Mean nearest-neighbour distance and density calculated for crystals that contain sodium

The table gives the mean nearest-neighbour distance and density calculated for 10 crystals that contain sodium. The calculations were performed with UPET at the PET-OMat-S level. The mean atomic mass was obtained from the formula and not from the calculations.

```
crystal             mean nearest-neighbour distance (Å)  density (g/cm³)  mean atomic mass (u)
Na4SeSO8 (F222)                                   1.810             2.82                  23.6
Na5LiC6 (Imm2)                                    1.906             1.56                  16.2
NaZn2CuH6 (Fm-3m)                                 1.945             4.00                  22.3
NaTiSnBiO6 (R3)                                   2.079             6.49                  49.5
NaCu3Ru2S6 (C2/m)                                 2.231             4.23                  50.7
NaLiPd6 (C2/m)                                    2.735             8.98                  83.6
NaPdPb (Fmmm)                                     2.920             8.11                 112.2
Cs2NaBiCl6 (Fm-3m)                                2.968             3.49                  71.0
NaBiTe2 (R-3m)                                    3.202             6.01                 121.8
KNa2Bi (Heusler)                                  3.455             3.84                  73.5
```

The smallest mean nearest-neighbour distance is obtained for Na4SeSO8, with 1.810 Å, and the largest for KNa2Bi, with 3.455 Å. Crystals with a higher mean atomic mass tend to have a larger mean nearest-neighbour distance as well. This tendency does not hold for NaLiPd6 and Cs2NaBiCl6. Although NaLiPd6 has the higher mean atomic mass of the two (83.6 u against 71.0 u), its mean nearest-neighbour distance, 2.735 Å, is smaller than that of Cs2NaBiCl6, 2.968 Å.